The table below lists the distance to the site's neighbours and change in volume per atom of 8 point defects in crystals that contain nitrogen, calculated with PBEsol in VASP 6.6.1.

<table>
<tr><th>crystal</th><th>crystal structure</th><th>defect</th><th>mean distance to neighbours (Å)</th><th>change in volume (%)</th></tr>
<tr><td>Mg3MoN4</td><td>Pmn2_1</td><td>Ga-doped, cell of 32 atoms</td><td>1.988</td><td>−0.3</td></tr>
<tr><td>B2PN</td><td>R3m</td><td>Ge-doped, cell of 28 atoms</td><td>1.958</td><td>0.7</td></tr>
<tr><td>MgSnN2</td><td>R3m</td><td>C-doped, cell of 28 atoms</td><td>2.141</td><td>1.1</td></tr>
<tr><td>La3InN</td><td>Pm-3m</td><td>25% C</td><td>2.558</td><td>1.7</td></tr>
<tr><td>Hf3N4</td><td>Fd-3m</td><td>Bi-doped, cell of 28 atoms</td><td>2.201</td><td>2.0</td></tr>
<tr><td>GaN</td><td>wurtzite</td><td>Cd-doped, cell of 36 atoms</td><td>2.173</td><td>2.0</td></tr>
<tr><td>Y2Sc2AlN5</td><td>R3m</td><td>S-doped, cell of 30 atoms</td><td>2.539</td><td>2.9</td></tr>
<tr><td>Ge3N4</td><td>Fd-3m</td><td>Se-doped, cell of 28 atoms</td><td>2.393</td><td>6.3</td></tr>
</table>

- Crystals with a larger distance to the site's neighbours tend to have a larger change in volume per atom as well.
- La3InN with 25% C and Se-doped Ge3N4 run against this tendency. La3InN with 25% C has the larger distance to the site's neighbours of the two (2.558 Å against 2.393 Å), yet its change in volume per atom is smaller (1.7 % against 6.3 %).
- Se-doped Ge3N4 shows the largest change in volume per atom, 6.3 %, whereas Ga-doped Mg3MoN4 shows the smallest, −0.3 %.